**Computed longitudinal speed of sound and transverse speed of sound, crystals that contain nitrogen**

I used MACE with MACE-MPA-0 to calculate the longitudinal speed of sound and transverse speed of sound of the 13 crystals that contain nitrogen in this table. The mean atomic mass column comes straight from the formula, not from the calculations.

\begin{tabular}{lrrr}
\hline
crystal & mean atomic mass (u) & longitudinal speed of sound (km/s) & transverse speed of sound (km/s) \\
\hline
YScGaN3 (P3m1) & 41 & 6.930 & 3.684 \\
TiN (NiAs type) & 31 & 9.637 & 5.769 \\
Hf3CN2 (Immm) & 96 & 6.319 & 3.676 \\
NbCrMo2N4 (P2/m) & 49 & 8.144 & 4.348 \\
YSc4AlN6 (Cm) & 32 & 8.644 & 5.274 \\
Ti2Ta2CN (Pm) & 81 & 5.736 & 2.981 \\
Al6GaInN8 (C2/m) & 29 & 9.320 & 5.484 \\
YSc5N6 (Pmmm) & 33 & 9.184 & 5.777 \\
Ti4Nb2CN5 (P-3m1) & 38 & 9.120 & 5.354 \\
Si2GePbN4O2 (P1) & 42 & 5.329 & 2.997 \\
Zr2Hf3TiN6 (C2/m) & 71 & 6.637 & 3.619 \\
Hf5InN6 (C2/m) & 91 & 5.468 & 2.777 \\
Ge2SnN4 (P2\_1/m) & 46 & 6.487 & 3.067 \\
\hline
\end{tabular}

Sorting by longitudinal speed of sound roughly sorts by transverse speed of sound too, since higher longitudinal speeds of sound tend to come with higher transverse speeds of sound. TiN and YSc5N6 go against this. TiN has the higher longitudinal speed of sound of the two, 9.637 km/s compared with 9.184 km/s, but its transverse speed of sound, 5.769 km/s, is lower than the 5.777 km/s of YSc5N6.